The bulk modulus, volume per atom and Young's modulus of crystals that contain sodium from calculation

The table lists the bulk modulus, volume per atom and Young's modulus of 8 crystals that contain sodium, calculated with PET-OMAD-S in UPET.

```
crystal                bulk modulus (GPa)  volume per atom (Å³)  Young's modulus (GPa)
NaYO2 (R-3m)                        84.92                 13.69                  121.0
NaBe2Ge2 (P4/nmm)                   67.56                 15.20                   97.9
NaLiCrO4 (Cmcm)                     44.12                 12.51                   45.0
NaLiZn3Te4 (F-43m)                  33.45                 27.67                   29.6
NaLiSe (half-Heusler)               29.62                 22.17                   28.9
NaMg2 (Cmcm)                        22.39                 25.40                   27.5
KNaPdH4 (I-4m2)                     18.40                 15.70                   22.4
Na3Li (Fm-3m)                        9.04                 32.15                    6.2
```

The volume per atom ranged from 12.51 Å³ for NaLiCrO4 to 32.15 Å³ for Na3Li. Across the table, the volume per atom mostly decreased where the Young's modulus increased. The tendency did not hold for NaLiZn3Te4 compared with KNaPdH4: with a higher Young's modulus (29.6 GPa against 22.4 GPa), NaLiZn3Te4 had a larger volume per atom, 27.67 Å³ against 15.70 Å³.